Computed values: change in volume per atom and distance to the site's neighbours of point defects in crystals that contain niobium

Here we look at 16 point defects in crystals that contain niobium. For each one, the table gives the change in volume per atom and distance to the site's neighbours as calculated with PET-MAD-S 1.6 using UPET.

```
crystal    crystal structure                                           defect  change in volume (%)  mean distance to neighbours (Å)
Ta3NbC4                Pm-3m                        V-doped, cell of 32 atoms                  -1.2                            2.160
Nb                       bcc                                         3.12% As                  -0.7                            2.844
TaNbC2                    Cm                       Mo-doped, cell of 24 atoms                  -0.7                            2.241
Ta2NbVN4                P3m1                                            25% W                  -0.3                            2.166
Hf2Nb3WN6               P3m1                                         16.7% Ta                  -0.1                            2.193
NbC                rock salt                       Hf-doped, cell of 32 atoms                   0.0                            2.274
NbAlRu2              Heusler                       Ge-doped, cell of 32 atoms                   0.1                            2.669
NbCrN                 P4/nmm  25% Cu, −1.2% biaxial strain in the (001) plane                   0.2                            2.175
HfNbCN                   R3m                                           25% Zr                   0.5                            2.283
Hf3Nb3C5                  Cm                                          6.67% B                   0.6                            2.286
TiTaNb4N6               P3m1                                          5.56% C                   0.6                            2.199
NbN                NiAs type                        B-doped, cell of 36 atoms                   0.8                            2.214
Nb2CN                     Pm                                            25% B                   1.1                            2.246
TaNbAs2                 Imm2                                           20% Zr                   1.4                            2.679
NbV2C3                 P-3m1                                            25% W                   2.4                            2.174
Nb2C               CdI2 type                                          16.7% S                   2.8                            2.353
```

Next, look at distance to the site's neighbours against change in volume per atom. Here the values do not follow any clear pattern. Two crystals, Ta2NbVN4 with 25% W and NbV2C3 with 25% W, have nearly equal distance to the site's neighbours (2.166 Å, 2.174 Å). Their change in volume per atom, on the other hand, is clearly different: -0.3 % compared with 2.4 %. Splitting the table into two groups helps. Those that contain nitrogen, 7 crystals in all, average 2.211 Å in distance to the site's neighbours, compared with 2.409 Å for the rest.